Calculated minimum optical phonon frequency, maximum zone-centre phonon frequency without LO shift, volume per atom and band gap of crystals of space group R-3m that contain phosphorus

The table below lists the minimum optical phonon frequency, maximum zone-centre phonon frequency without LO shift, volume per atom and band gap of 6 crystals of space group R-3m that contain phosphorus, calculated with LDA in CP2K.

| crystal | min. optical phonon at Γ (cm⁻¹) | max. phonon at Γ, no LO shift (cm⁻¹) | volume per atom (Å³) | band gap (eV) |
|---|---|---|---|---|
| B6P | 331.8 | 1069.2 | 8.47 | 2.45 |
| GaP | 74.1 | 466.1 | 19.76 | 0.67 |
| Al2SbP | 112.2 | 313.2 | 18.93 | 0.00 |
| Ca6As3P | 30.4 | 274.3 | 30.15 | 0.74 |
| Ga2SbP | 73.1 | 189.2 | 19.40 | 0.00 |
| In2SbP | 81.5 | 188.2 | 23.38 | 0.00 |

Crystals with a higher maximum zone-centre phonon frequency without LO shift tend to have a larger band gap as well, although the trend is not strict. One departure from the trend: GaP has a higher maximum zone-centre phonon frequency without LO shift than Ca6As3P (466.1 cm⁻¹ versus 274.3 cm⁻¹), while its band gap is smaller (0.67 eV versus 0.74 eV). A mean band gap of 0.00 eV is found for the 3 crystals that contain antimony, compared with 1.29 eV for the remainder.